Data for crystals of space group I-42d: calculated band gaps

Listed here are 11 crystals of space group I-42d with their band gaps. These are calculated values, obtained with mBJ in VASP 6.6.1, not measurements. Before these calculations, the structures had been relaxed with another method, PBEsol. The mean atomic mass listed here follows from the formula alone and is not an output of the calculations.

| crystal | mean atomic mass (u) | band gap (eV) |
|---|---|---|
| LiBO2 | 12.44 | 10.30 |
| HfSi2N4 | 41.53 | 4.12 |
| LiGaSe2 | 58.65 | 3.34 |
| AlCuS2 | 38.66 | 2.53 |
| InAlN2 | 42.45 | 2.42 |
| AgGaS2 | 60.43 | 2.07 |
| AlCuTe2 | 86.43 | 1.87 |
| ZnSnP2 | 61.51 | 1.69 |
| ZnSnAs2 | 83.48 | 0.78 |
| CuInS2 | 60.62 | 0.69 |
| ZnSnSb2 | 106.90 | 0.50 |

Among these crystals the band gap is largest for LiBO2 and smallest for ZnSnSb2, with values of 10.30 eV and 0.50 eV. Broadly, the band gap moves against the mean atomic mass: a higher mean atomic mass mostly goes with a smaller band gap. AlCuTe2 and CuInS2 show an exception. The mean atomic mass is higher for AlCuTe2 (86.43 u, against 60.62 u for CuInS2), yet the band gap of AlCuTe2 is larger: 1.87 eV against 0.69 eV. A simple case is the series ZnSnP2 1.69 eV, ZnSnAs2 0.78 eV, ZnSnSb2 0.50 eV: one element steps down its group, and with every step the band gap falls.